## Tantalum vacancies: outward shift of the neighbours, maximum atomic spin moment and gap between filled and empty levels

The table lists outward shift of the neighbours, maximum atomic spin moment and gap between filled and empty levels for 9 tantalum vacancies, calculated with PBE in VASP 6.6.1.

| crystal | crystal structure | defect | mean outward shift of neighbours (Å) | max. spin moment of an atom (μB) | gap between filled and empty levels (eV) |
|---|---|---|---|---|---|
| TaNbO5 | P2_1/m | Ta vacancy, cell of 27 atoms | 0.2 | 0.835 | 0.000 |
| TaAsO5 | P4/nmm | Ta vacancy, cell of 27 atoms | 0.0 | 1.261 | 0.000 |
| Li2TaSbO6 | R-3 | Ta vacancy, cell of 39 atoms | 0.2 | 0.476 | 0.000 |
| LiTaO3 | R3c | Ta vacancy, cell of 39 atoms | 0.3 | 0.821 | 0.000 |
| TaInO4 | P2/c | Ta vacancy, cell of 23 atoms | 0.2 | 0.776 | 0.021 |
| Ta2O5 | C2/m | Ta vacancy, cell of 27 atoms | 0.0 | 1.113 | 0.307 |
| LaYTa2O8 | P2 | Ta vacancy (site 2 of 2), cell of 23 atoms | 0.4 | 0.211 | 0.355 |
| KLiTa2O6 | Pmm2 | Ta vacancy, cell of 29 atoms | 0.3 | 0.410 | 0.435 |
| LaTaO4 | P2_1/c | Ta vacancy, cell of 23 atoms | -0.2 | 0.332 | 0.885 |

Where the maximum atomic spin moment is larger, the gap between filled and empty levels is usually smaller. Compare the Ta vacancy in Ta2O5 with the Ta vacancy in Li2TaSbO6: maximum atomic spin moment 1.113 μB and 0.476 μB, gap between filled and empty levels 0.307 eV and 0.000 eV. Here the larger maximum atomic spin moment comes with the larger gap between filled and empty levels.